**Distance to the site's neighbours and change in volume per atom for point defects in crystals that contain germanium**

We calculated distance to the site's neighbours and change in volume per atom for 7 point defects in crystals that contain germanium. The method was GFN1-xTB. The program was tblite 0.8.0. The results are listed below.

| crystal | crystal structure | defect | mean distance to neighbours (Å) | change in volume (%) |
|---|---|---|---|---|
| Si2Ge5Sn | P3m1 | Tl-doped, cell of 32 atoms | 2.729 | 0.56 |
| Ge5Sn3 | P3m1 | Tl-doped, cell of 32 atoms | 2.727 | 1.37 |
| Si3Ge11 | R3m | In-doped, cell of 42 atoms | 2.704 | 0.25 |
| Si3Ge2Sn | P3m1 | Bi-doped, +1% biaxial strain in the (0001) plane, cell of 24 atoms | 2.676 | 1.80 |
| Si3Ge3Sn2 | Cm | Sb-doped, cell of 32 atoms | 2.654 | -0.39 |
| SiGeSn2 | P3m1 | 25% Ga | 2.623 | 1.43 |
| Si5GeSn2 | Cmm2 | As-doped, cell of 32 atoms | 2.554 | -0.14 |

The distance to the site's neighbours ranges from 2.554 Å for As-doped Si5GeSn2 to 2.729 Å for Tl-doped Si2Ge5Sn. The change in volume per atom does not follow the distance to the site's neighbours in any clear way here.